Calculated density and formation energy for crystals that contain selenium

This entry records density and formation energy of 16 crystals that contain selenium. The values were calculated with PBE+D3, using SIESTA.

| crystal | structure | density (g/cm³) | formation energy (eV/atom) |
|---|---|---|---|
| Mg8TeSeS6 | Pm | 2.511 | −1.405 |
| Mg6TeSeS4 | R3 | 2.653 | −1.360 |
| Mg4TeSe3 | P-43m | 3.414 | −1.170 |
| Ga3In5Se5S3 | Pm | 4.847 | −0.603 |
| Ga2In2Se3S | Cm | 4.859 | −0.606 |
| K2Ag2TeSe | P4mm | 4.892 | −0.676 |
| LiSbSe2 | P4/nmm | 4.912 | −0.653 |
| GaInSe2 | R3m | 5.126 | −0.576 |
| Ba3In2Se3O3 | Imm2 | 5.441 | −1.744 |
| Sb4Se3SI4 | Pm | 5.446 | −0.545 |
| ZnCdTeSe | R3m | 5.462 | −0.453 |
| ZnCdSe2 | P3m1 | 5.488 | −0.576 |
| Be3Cd4Te6Se | Cm | 5.588 | −0.282 |
| Cd2TeSe | C2 | 5.642 | −0.463 |
| BiSb3Te3Se3 | Cm | 6.368 | −0.230 |
| BiSbTe2Se | P2/m | 6.965 | −0.267 |

A tendency showed between formation energy and density: the two mostly rose together. The comparison of Ga3In5Se5S3 with Ba3In2Se3O3 ran the other way. With −0.603 eV/atom against −1.744 eV/atom, Ga3In5Se5S3 had the higher formation energy, yet its density of 4.847 g/cm³ was lower than the 5.441 g/cm³ of Ba3In2Se3O3. The 3 crystals that contain magnesium had a mean formation energy of −1.312 eV/atom, the others one of −0.590 eV/atom.